Below are the minimum direct gap, density, lattice parameter b and mean nearest-neighbour distance of 7 crystals of space group P2_1/m that contain oxygen. All values come from calculations with vdW-DF-cx in SIESTA 5.4.2.

| crystal | minimum direct gap (eV) | density (g/cm³) | b (Å) | mean nearest-neighbour distance (Å) |
|---|---|---|---|---|
| TaNbO5 | 2.687 | 6.0 | 3.841 | 1.89 |
| Y2O3 | 2.722 | 5.5 | 3.376 | 2.25 |
| TaVO5 | 1.705 | 5.7 | 3.718 | 1.80 |
| ZnSnO2 | 1.787 | 5.9 | 3.504 | 2.05 |
| Na2NiO2 | 0.844 | 3.7 | 2.822 | 2.06 |
| MoO3 | 2.467 | 4.7 | 3.709 | 1.78 |
| MgSnO2 | 2.354 | 4.4 | 3.562 | 2.07 |

In general, a larger lattice parameter b goes with a smaller mean nearest-neighbour distance in this table. With a lattice parameter b of 3.841 Å, TaNbO5 exceeds MoO3 (3.709 Å) in this respect, yet the mean nearest-neighbour distance of TaNbO5, 1.89 Å, is larger than that of MoO3, 1.78 Å. Of all entries, TaNbO5 shows the largest lattice parameter b and Na2NiO2 the smallest, with 3.841 Å and 2.822 Å respectively.